Table 1 gives calculated values of longitudinal speed of sound, band gap and Poisson's ratio for 9 crystals that contain nitrogen. The calculations used PBEsol and were run in VASP 6.6.1.

```
crystal	longitudinal speed of sound (km/s)	band gap (eV)	Poisson's ratio
AlIn2As2N (I-4m2)	4.8	0.000	0.31
MoN (wurtzite)	6.7	0.000	0.40
W3PN2 (R32)	4.9	0.000	0.41
HfV2CN2 (I4/mmm)	7.4	0.000	0.28
Y2ScAlN4 (P2/m)	8.1	0.154	0.24
Au3N (ReO3 type)	3.4	0.218	0.41
ScAl2InN4 (P4/mmm)	8.8	0.309	0.22
GaN (rock salt)	7.7	0.525	0.23
TaN (I4_1md)	6.9	0.542	0.20
```

Where the Poisson's ratio is higher, the band gap is usually smaller. One exception concerns Au3N and HfV2CN2. Of the two, Au3N has the higher Poisson's ratio, at 0.41 compared with 0.28. Its band gap of 0.218 eV is nevertheless larger than the 0.000 eV found for HfV2CN2.